I've put the maximum shift of a host atom, defect formation energy and maximum gap near the Fermi level of 13 point defects in crystals that contain cadmium into the table below. The figures come from PBE calculations run in the unnamed plane-wave code.

| crystal | crystal structure | defect | max. shift of a host atom (Å) | defect formation energy (eV) | max. gap near the Fermi level (eV) |
|---|---|---|---|---|---|
| MgCdSe2 | R3m | Cd-on-Mg antisite, cell of 28 atoms | 0.078 | 1.2 | 1.191 |
| MgZnCdTe3 | P3m1 | Cd interstitial, cell of 25 atoms | 0.117 | 1.9 | 0.213 |
| Cd5Se4S | Imm2 | Li interstitial, cell of 31 atoms | 0.124 | -0.5 | 0.558 |
| MgCdSn2O6 | R3 | Cd-on-Mg antisite, cell of 40 atoms | 0.162 | 3.5 | 1.532 |
| MgZn4CdO6 | Cm | Cd-on-Zn antisite (site 2 of 4), cell of 36 atoms | 0.185 | 1.0 | 0.749 |
| MgZn3Cd2O6 | Cm | Cd-on-Zn antisite (site 1 of 3), cell of 36 atoms | 0.193 | 1.0 | 0.468 |
| Mg2ZnCdTe4 | P1 | Zn vacancy (site 1 of 2), cell of 31 atoms | 0.213 | 2.7 | 1.381 |
| ZnCdTe2 | R3m | Cd-on-Te antisite (next to 3 Cd and 1 Zn), cell of 28 atoms | 0.292 | 2.9 | 0.972 |
| MgZnCdO3 | P3m1 | Li interstitial, cell of 25 atoms | 0.388 | 1.4 | 0.945 |
| CdS | I-4m2 | O interstitial, +2% biaxial strain in the (001) plane, cell of 33 atoms | 0.442 | 0.1 | 0.708 |
| MgZn2Cd3O6 | P3m1 | O interstitial, cell of 37 atoms | 0.642 | 1.0 | 0.294 |
| Zn4Cd4Te7S | Cm | Cd vacancy (site 3 of 4), cell of 31 atoms | 0.707 | 2.2 | 0.789 |
| Cd3Te2Se | P3m1 | Se vacancy, cell of 23 atoms | 0.804 | 2.5 | 0.866 |

There is a general tendency for the defect formation energy to be higher where the maximum gap near the Fermi level is larger. The Cd-on-Zn antisite in MgZn4CdO6 goes against this: its maximum gap near the Fermi level is larger than that of the Cd interstitial in MgZnCdTe3 (0.749 eV against 0.213 eV), yet its defect formation energy is lower (1.0 eV against 1.9 eV). The maximum gap near the Fermi level ranges from 0.213 eV for the Cd interstitial in MgZnCdTe3 up to 1.532 eV for the Cd-on-Mg antisite in MgCdSn2O6. All defects here are neutral, with energies given for exchange of atoms with the pure elements.